Distance to the site's neighbours, gap between filled and empty levels and change in volume per atom for a set of sulfur-doped crystals

Using r2SCAN+rVV10 in the unnamed plane-wave code, I worked out the distance to the site's neighbours, gap between filled and empty levels and change in volume per atom for 9 sulfur-doped crystals, and these calculated values make up the table below.

| crystal | crystal structure | defect | mean distance to neighbours (Å) | gap between filled and empty levels (eV) | change in volume (%) |
|---|---|---|---|---|---|
| C | R-3m | S-doped, cell of 52 atoms | 1.72 | 0.03 | 4.2 |
| BaTiO3 | Amm2 | S-doped, cell of 40 atoms | 2.32 | 2.31 | 4.1 |
| InCuO2 | R-3m | S-doped, cell of 28 atoms | 2.01 | 0.75 | 3.6 |
| Sr3MoO6 | P2_1/c | S-doped, cell of 40 atoms | 2.53 | 2.19 | 1.7 |
| PbO2 | Pa-3 | S-doped, cell of 48 atoms | 2.54 | 0.08 | 1.6 |
| Ge | P6_3/mmc | S-doped, cell of 32 atoms | 2.54 | 0.00 | 1.0 |
| Ga2AsP | R3m | S-doped, cell of 32 atoms | 2.45 | 0.00 | 0.4 |
| Si | Cmcm | S-doped, cell of 60 atoms | 2.45 | 0.00 | 0.0 |
| SrHBr | P4/nmm | S-doped, cell of 48 atoms | 3.09 | 0.86 | −0.3 |

Crystals whose distance to the site's neighbours is larger mostly turn out to have a smaller change in volume per atom. S-doped PbO2 and S-doped Si are a case where the tendency fails, since S-doped PbO2 has the larger distance to the site's neighbours (2.54 Å compared with 2.45 Å) but a change in volume per atom that is larger (1.6 % compared with 0.0 %).